## Change in volume per atom and distance to the site's neighbours for point defects in crystals that contain molybdenum

Calculations with PBE+D3(BJ) in GPAW gave the change in volume per atom and distance to the site's neighbours shown here. The table contains 7 point defects in crystals that contain molybdenum.

| crystal | crystal structure | defect | change in volume (%) | mean distance to neighbours (Å) |
|---|---|---|---|---|
| WMo3Te8 | Pm | 6.25% Sb | −0.600 | 2.792 |
| MoSeS | P-3m1 | 12.5% N, −3% biaxial strain in the (0001) plane | −0.867 | 1.982 |
| Mo4Te3Se2S3 | P3m1 | Fe-doped, cell of 36 atoms | −0.503 | 2.523 |
| Mo4Se5S3 | P3m1 | P-doped, cell of 36 atoms | −0.786 | 2.441 |
| Mo4Se3S5 | Pm | 20% Cl | 0.687 | 2.528 |
| Mo2Se3S | P3m1 | Br-doped, cell of 24 atoms | 1.290 | 2.621 |
| W3MoSe6S2 | P3m1 | 16.7% Sb | 1.414 | 2.871 |

Among these crystals, the distance to the site's neighbours is largest for W3MoSe6S2 with 16.7% Sb (2.871 Å). It is smallest for MoSeS with 12.5% N (1.982 Å). In most cases, the crystal with the larger distance to the site's neighbours also has the larger change in volume per atom. Some pairs break this pattern. Against the trend, the change in volume per atom of WMo3Te8 with 6.25% Sb is smaller than that of Mo4Se3S5 with 20% Cl, at −0.600 % against 0.687 %. This holds although the distance to the site's neighbours of WMo3Te8 with 6.25% Sb is larger, at 2.792 Å against 2.528 Å. The distance to the site's neighbours is almost equal for Fe-doped Mo4Te3Se2S3 (2.523 Å) and Mo4Se3S5 with 20% Cl (2.528 Å). The change in volume per atom is −0.503 % for Fe-doped Mo4Te3Se2S3 and 0.687 % for Mo4Se3S5 with 20% Cl.